The table lists the lattice parameter a, degree of spin polarisation near the Fermi level and net spin moment per atom of 8 crystals of space group P4/mmm that contain oxygen, calculated with PBE in the unnamed plane-wave code.

| crystal | a (Å) | degree of spin polarisation (%) | net moment per atom (μB) |
|---|---|---|---|
| La2AlRuO6 | 3.902 | 35 | 0.1 |
| Ti2GaCuO6 | 3.862 | 39 | 0.0 |
| RbYV2O6 | 3.878 | 76 | 0.2 |
| Sr2ZrRuO6 | 4.079 | 81 | 0.2 |
| Ba2MnSnO6 | 5.717 | 100 | 0.3 |
| CsYCr2O6 | 3.964 | 100 | 0.4 |
| RbYCr2O6 | 3.896 | 100 | 0.4 |
| KYCr2O6 | 3.855 | 100 | 0.4 |

On the whole, the degree of spin polarisation near the Fermi level and the net spin moment per atom rise together: where the degree of spin polarisation near the Fermi level is higher, the net spin moment per atom is mostly larger too. Not every pair follows the tendency. Ti2GaCuO6 has the higher degree of spin polarisation near the Fermi level (39 %, compared with 35 % for La2AlRuO6), yet its net spin moment per atom is smaller (0.0 μB, compared with 0.1 μB). A mean degree of spin polarisation near the Fermi level of 100 % is found for the 3 crystals that contain chromium, against 66 % for the remaining ones.